**Density of states near the Fermi level, band gap and formation energy across crystals that contain potassium**

The table lists density of states near the Fermi level, band gap and formation energy for 13 crystals that contain potassium. All values were calculated with PBE in VASP 6.6.1.

| crystal | structure | DOS within 0.2 eV of the Fermi level (states/eV per atom) | band gap (eV) | formation energy (eV/atom) |
|---|---|---|---|---|
| K2NbBr3Cl3 | R3m | 0.9 | 0.0 | -1.4909 |
| KTl2Bi | Heusler | 0.1 | 0.0 | -0.2045 |
| KSrAl2Au2 | Cm | 0.4 | 0.0 | -0.3511 |
| KNb2BiO6 | Pmm2 | 0.4 | 0.0 | -2.1402 |
| KPd2As2 | P4/mmm | 0.6 | 0.0 | -0.3994 |
| KLaWO4 | I4mm | 0.4 | 0.0 | -2.3150 |
| K2MoBr3Cl3 | R3m | 0.6 | 0.0 | -1.3069 |
| KYNb2O6 | P4/mmm | 0.3 | 0.0 | -2.6482 |
| KYPt2Sb2 | Pmm2 | 0.3 | 0.0 | -0.6625 |
| K2HgSnBr6 | P4/mmm | 0.1 | 0.0 | -1.1130 |
| K5AuSeC | R3m | 0.8 | 0.0 | -0.0129 |
| KLiBr3 | R-3c | 1.1 | 0.0 | -1.2600 |
| K2TaNbS6 | P4/mmm | 0.3 | 0.0 | -0.9723 |

There is no clear link between formation energy and density of states near the Fermi level in these data. Group the crystals. 3 of them contain oxygen, with a mean formation energy of -2.3678 eV/atom. The others give a mean of -0.7773 eV/atom. The formation energy ranges from -2.6482 eV/atom for KYNb2O6 to -0.0129 eV/atom for K5AuSeC.

The band gaps here come from PBE. Such gaps are usually smaller than measured ones.